Below are 14 crystals of space group Pm-3m. Their mean nearest-neighbour distance and formation energy were calculated with LDA. The program was Quantum ESPRESSO 7.5. The column with the mean atomic mass needs no calculation. The formula determines it.

| crystal | mean nearest-neighbour distance (Å) | mean atomic mass (u) | formation energy (eV/atom) |
|---|---|---|---|
| Ca4SeO3 | 2.5407 | 35.91 | −2.6501 |
| ScTi3N4 | 2.1157 | 30.57 | −2.2062 |
| Ca4Se3O | 2.8011 | 51.65 | −2.1514 |
| Zr3TiN4 | 2.2284 | 47.20 | −2.1372 |
| Ba3PbSe4 | 3.1968 | 116.88 | −1.6630 |
| La4SbAs3 | 3.0789 | 112.77 | −1.4380 |
| Hf4C3N | 2.2749 | 95.50 | −1.3683 |
| Zr4C3N | 2.3067 | 51.87 | −1.2899 |
| Ti4C3N | 2.1190 | 30.19 | −1.2876 |
| ScPb3S4 | 2.8475 | 99.35 | −0.8141 |
| Sc3PbC | 2.4142 | 70.82 | −0.7955 |
| LaPb3Te4 | 3.2002 | 158.86 | −0.6377 |
| Al4AsP3 | 2.5299 | 34.47 | −0.3376 |
| YAg3B | 2.3698 | 84.67 | 0.0591 |

The mean nearest-neighbour distance ranges from 2.1157 Å for ScTi3N4 to 3.2002 Å for LaPb3Te4. Crystals with a higher mean atomic mass mostly have a larger mean nearest-neighbour distance as well. An exception is Hf4C3N. Its mean atomic mass of 95.50 u is higher than the 35.91 u of Ca4SeO3. Its mean nearest-neighbour distance of 2.2749 Å is smaller than the 2.5407 Å of Ca4SeO3.